### Formation energy, net spin moment per atom and lattice parameter a of crystals of space group P6/mmm that contain ruthenium

What follows is a table of formation energy, net spin moment per atom and lattice parameter a for 7 crystals of space group P6/mmm that contain ruthenium, computed with PBEsol in VASP 6.6.1. Mean atomic masses are taken from the formulas rather than calculated.

```
crystal,formation energy (eV/atom),net moment per atom (μB),a (Å),mean atomic mass (u)
CoRuSn2,-0.05,0.226,5.4079,99
EuYAl6Ru4,-0.50,0.602,5.4234,67
YIn2Ru3,0.11,0.276,5.4876,104
LaEuAl6Ru4,-0.48,0.577,5.4966,71
GdRu3Si2,-0.67,1.100,5.5132,86
SrEuAl6Ru4,-0.41,0.630,5.5577,67
LaYRu6Sn4,-0.13,0.108,5.6863,109
```

GdRu3Si2 has the largest net spin moment per atom here (1.100 μB), and LaYRu6Sn4 the smallest (0.108 μB). In general, a higher formation energy goes with a smaller net spin moment per atom in this table.

Against the tendency, YIn2Ru3 and LaYRu6Sn4 stand the other way round in net spin moment per atom: YIn2Ru3 has the higher formation energy (0.11 eV/atom vs. −0.13 eV/atom), but a net spin moment per atom of 0.276 μB, which is larger than 0.108 μB. Mean net spin moment per atom: 0.329 μB for the 3 crystals that contain yttrium, 0.633 μB for all the others.